## Table of Poisson's ratio, transverse speed of sound, volume per atom and longitudinal speed of sound for crystals of space group Cm

We consider 11 crystals of space group Cm. For each of them, Poisson's ratio, transverse speed of sound, volume per atom and longitudinal speed of sound were calculated with PET-OMAD-S, using UPET.

<table>
<tr><th>crystal</th><th>Poisson's ratio</th><th>transverse speed of sound (km/s)</th><th>volume per atom (Å³)</th><th>longitudinal speed of sound (km/s)</th></tr>
<tr><td>V2W2B3C</td><td>0.24</td><td>4.149</td><td>9.397</td><td>7.1</td></tr>
<tr><td>Zr5HfC3N3</td><td>0.23</td><td>4.332</td><td>12.178</td><td>7.3</td></tr>
<tr><td>ScGaN2</td><td>0.33</td><td>3.466</td><td>12.389</td><td>6.9</td></tr>
<tr><td>Si6Ge5Sn</td><td>0.27</td><td>3.131</td><td>22.104</td><td>5.5</td></tr>
<tr><td>Al7InSb2As2P4</td><td>0.29</td><td>3.031</td><td>23.636</td><td>5.5</td></tr>
<tr><td>Hf2Sn2TeS7</td><td>0.26</td><td>2.001</td><td>23.754</td><td>3.5</td></tr>
<tr><td>Al5In3Sb2As2P4</td><td>0.29</td><td>2.701</td><td>24.867</td><td>5.0</td></tr>
<tr><td>AlIn4As3P2</td><td>0.30</td><td>2.396</td><td>25.901</td><td>4.5</td></tr>
<tr><td>Zn5CdTe3Se3</td><td>0.31</td><td>2.021</td><td>26.082</td><td>3.9</td></tr>
<tr><td>AlIn2BSb4</td><td>0.30</td><td>2.064</td><td>28.373</td><td>3.9</td></tr>
<tr><td>Cd4Te3Se</td><td>0.36</td><td>1.505</td><td>32.670</td><td>3.2</td></tr>
</table>

- For Cd4Te3Se the volume per atom is 32.670 Å³, the largest value in the table. For V2W2B3C it is 9.397 Å³, the smallest value.
- Compare any two crystals in the table. In most cases, the one with the higher longitudinal speed of sound has the smaller volume per atom.
- AlIn4As3P2 and Hf2Sn2TeS7 run against this tendency. Although AlIn4As3P2 has the higher longitudinal speed of sound (4.5 km/s, compared with 3.5 km/s for Hf2Sn2TeS7), its volume per atom of 25.901 Å³ is larger than the 23.754 Å³ of Hf2Sn2TeS7.
- We now average the volume per atom over two groups. For the 3 crystals that contain tellurium, the mean is 27.502 Å³. For all others it is 19.856 Å³.